## The density, mean nearest-neighbour distance and band gap of crystals with the antifluorite structure from calculations

For 11 crystals with the antifluorite structure, we compute the density, mean nearest-neighbour distance and band gap with MS2, using GPAW 26.7.0, and collect the results in the table below.

| crystal | density (g/cm³) | mean nearest-neighbour distance (Å) | band gap (eV) |
|---|---|---|---|
| Li2Se | 2.903 | 2.58 | 3.411 |
| Mg2Si | 2.018 | 2.74 | 0.470 |
| Mg2Sn | 3.595 | 2.93 | 0.000 |
| In2Cu | 8.047 | 2.70 | 0.000 |
| K2Te | 2.528 | 3.53 | 2.656 |
| Mg2C | 2.542 | 2.34 | 0.913 |
| Mg2Ge | 3.115 | 2.76 | 0.250 |
| Mg2Pb | 5.320 | 2.96 | 0.000 |
| In2Au | 10.316 | 2.81 | 0.000 |
| Al2Au | 7.659 | 2.60 | 0.000 |
| Na2Te | 3.017 | 3.14 | 2.686 |

K2Te and Mg2C have nearly the same density (2.528 g/cm³ and 2.542 g/cm³), but their band gaps differ clearly (2.656 eV and 0.913 eV). The density and the band gap mostly move in opposite directions: a higher density usually comes with a smaller band gap. The trend breaks for Li2Se and Mg2Si. Although the density of Li2Se is higher (2.903 g/cm³, compared with 2.018 g/cm³ for Mg2Si), the band gap of Li2Se is larger (3.411 eV, compared with 0.470 eV). The mean band gap is 0.327 eV for the 5 crystals that contain magnesium, compared with 1.459 eV for the rest of the table.